**Maximum atomic spin moment and gap between filled and empty levels across point defects in crystals that contain oxygen**

This table covers 15 point defects in crystals that contain oxygen and gives maximum atomic spin moment and gap between filled and empty levels for each. The values come from HSE06 calculations run in VASP. Before these calculations, each structure was relaxed with PBE.

```
crystal     crystal structure                                                                 defect  max. spin moment of an atom (μB)  gap between filled and empty levels (eV)
Zr3HfO8                 P-4m2                                                                16.7% Y                               0.1                                       0.0
Li16Nb2N8O                R-3                              N vacancy (site 1 of 2), cell of 26 atoms                               0.4                                       0.0
SiO2                    I-42d      Ga-doped, +1% biaxial strain in the (001) plane, cell of 24 atoms                               0.2                                       0.0
Mg3ZnO4                 Pm-3m                                           Zn vacancy, cell of 31 atoms                               0.2                                       0.0
HfO2                 P4_2/nmc    Y-doped, +0.75% biaxial strain in the (001) plane, cell of 24 atoms                               0.1                                       0.0
Si2GeO6                    C2                                                                 25% Al                               0.2                                       0.0
MgZnSn4O10               Amm2                                             In-doped, cell of 48 atoms                               0.3                                       0.1
ScZnInO4                 Imma                                           In vacancy, cell of 27 atoms                               0.5                                       0.2
Cs2TiGe3O9             P6_3/m                                           Ge vacancy, cell of 29 atoms                               1.0                                       0.2
TaInO4                   P2/c                                           Ta vacancy, cell of 23 atoms                               0.8                                       0.6
Ta2O5                    Cmmm  Ta vacancy, +1.5% biaxial strain in the (001) plane, cell of 41 atoms                               1.3                                       0.7
Ga2CoO4                spinel                                      Li interstitial, cell of 29 atoms                               2.7                                       1.2
Si3GeO8                    C2                             Si vacancy (site 2 of 2), cell of 23 atoms                               0.8                                       1.5
BaTiO3                   Amm2                                             Fe-doped, cell of 30 atoms                               3.5                                       1.6
YFe3B4O12                 R32                                                                8.33% N                               4.3                                       1.8
```

Maximum atomic spin moment and gap between filled and empty levels go together, as a rule. A larger maximum atomic spin moment mostly comes with a larger gap between filled and empty levels. The Ta vacancy in Ta2O5 breaks the tendency. With 1.3 μB, its maximum atomic spin moment is larger than the 0.8 μB of the Si vacancy in Si3GeO8. Its gap between filled and empty levels of 0.7 eV is smaller than the 1.5 eV of the Si vacancy in Si3GeO8.